The table lists the defect formation energy and gap between filled and empty levels of 10 cadmium interstitials, calculated with PBE in GPAW 26.7.0.

| crystal | crystal structure | defect | defect formation energy (eV) | gap between filled and empty levels (eV) |
|---|---|---|---|---|
| Mg2CdO3 | I-4m2 | Cd interstitial, cell of 31 atoms | 3.84 | 0.85 |
| CdS | zinc blende | Cd interstitial, cell of 33 atoms | 2.44 | 0.70 |
| Al2CdSe4 | spinel | Cd interstitial, cell of 29 atoms | 2.37 | 0.00 |
| ZnCdSeS | Cm | Cd interstitial, cell of 37 atoms | 2.26 | 0.00 |
| Cd7Se2S5 | R3m | Cd interstitial, cell of 43 atoms | 2.08 | 0.00 |
| Cd3SeS2 | P3m1 | Cd interstitial, cell of 37 atoms | 1.83 | 0.07 |
| Mg3CdTe4 | P-43m | Cd interstitial, cell of 33 atoms | 1.70 | 0.49 |
| CdTe | zinc blende | Cd interstitial, cell of 33 atoms | 1.59 | 0.19 |
| Cd3TeSeS | P3m1 | Cd interstitial, cell of 37 atoms | 1.36 | 0.02 |
| CdPtF6 | R-3 | Cd interstitial, cell of 33 atoms | -0.20 | 1.17 |

For these crystals, the defect formation energy gives no clear indication of the gap between filled and empty levels. For the 5 crystals that contain selenium, the gap between filled and empty levels averages 0.02 eV, compared with 0.68 eV for all others. Convention: neutral defects, with energies for atoms exchanged with the pure elements.